Here you will find 8 point defects in crystals that contain nitrogen, each with its change in volume per atom and distance to the site's neighbours as calculated in the chgnet package at the CHGNet 0.3.0 level.

| crystal | crystal structure | defect | change in volume (%) | mean distance to neighbours (Å) |
|---|---|---|---|---|
| InN | rock salt | S-doped, cell of 32 atoms | 4.696 | 2.6141 |
| Y3ScAl4In4N12 | P3m1 | C-doped, cell of 24 atoms | 0.970 | 2.3530 |
| ZrN | rock salt | H-doped, cell of 32 atoms | -0.262 | 2.3248 |
| ScInN2 | R-3m | 25% Ti, +1.6% biaxial strain in the (0001) plane | -3.158 | 2.2413 |
| LiSiNO | Pca2_1 | Mn-doped, cell of 32 atoms | 2.039 | 2.0957 |
| Ga3AlN4 | Pm | 12.5% C | 1.950 | 1.9549 |
| Si3N4 | I-43d | Al-doped, cell of 28 atoms | 1.494 | 1.8725 |
| Si3Ge3N8 | Pm | 6.25% C | 0.908 | 1.7923 |

In this table, the change in volume per atom and the distance to the site's neighbours show no clear relation. The change in volume per atom ranges from -3.158 % for ScInN2 with 25% Ti up to 4.696 % for S-doped InN.